The table lists the lattice parameter b and effective electron mass of 10 crystals of space group P-1. We calculate all values with LDA in VASP 6.6.1.

```
crystal       b (Å)  electron mass (mₑ)
Ca4Hf3SnO12  5.6576               0.529
HfSiGeSnO8   5.4158               0.373
VCdAsO6      6.6295               2.863
HfGeSn2O8    5.5807               0.292
HfSiGePbO8   5.4763               0.358
VCdBiO6      6.7872               1.018
HfGe2SnO8    5.4432               0.298
CsZnBAs2O8   7.8205               0.512
ZrHfSiGeO8   5.4503               0.439
Ca4HfSn3O12  5.6513               0.473
```

At 2.863 mₑ, the effective electron mass of VCdAsO6 is the largest effective electron mass in the table. The smallest effective electron mass belongs to HfGeSn2O8, with 0.292 mₑ. The effective electron mass and the lattice parameter b mostly rise together: a larger effective electron mass usually comes with a larger lattice parameter b. HfSiGeSnO8 does not follow this trend. Its effective electron mass is larger than that of HfGeSn2O8 (0.373 mₑ against 0.292 mₑ), but its lattice parameter b is smaller (5.4158 Å against 5.5807 Å). The 7 crystals that contain hafnium have a mean effective electron mass of 0.395 mₑ, while the others average 1.464 mₑ.